Computed maximum atomic spin moment and band gap on the k-point mesh across crystals that contain barium

Below are 7 crystals that contain barium with their maximum atomic spin moment and band gap on the k-point mesh, as calculated using VASP with PBE+U. Gaps under 0.1 eV are given as zero.

<table>
<tr><th>crystal</th><th>max. spin moment of an atom (μB)</th><th>gap on the k-point mesh (eV)</th></tr>
<tr><td>BaEuPbP2 (Cmc2_1)</td><td>6.73</td><td>0.4</td></tr>
<tr><td>Ba2Eu3Si7 (P-62m)</td><td>6.72</td><td>0.0</td></tr>
<tr><td>Ba5Fe2RuO10 (I4/mmm)</td><td>4.13</td><td>0.0</td></tr>
<tr><td>Ba3MnZnO6 (R-3c)</td><td>3.15</td><td>2.2</td></tr>
<tr><td>Ba4Cr6WO16 (Fmm2)</td><td>2.85</td><td>1.4</td></tr>
<tr><td>BaNi2B2O7 (Cmcm)</td><td>2.06</td><td>1.8</td></tr>
<tr><td>BaSr2V2O8 (R-3m)</td><td>0.00</td><td>3.8</td></tr>
</table>

Crystals with a larger band gap on the k-point mesh mostly have a smaller maximum atomic spin moment, though not in every case. One exception: BaEuPbP2 has the larger band gap on the k-point mesh (0.4 eV against 0.0 eV for Ba5Fe2RuO10), yet its maximum atomic spin moment (6.73 μB) is larger than that of Ba5Fe2RuO10 (4.13 μB).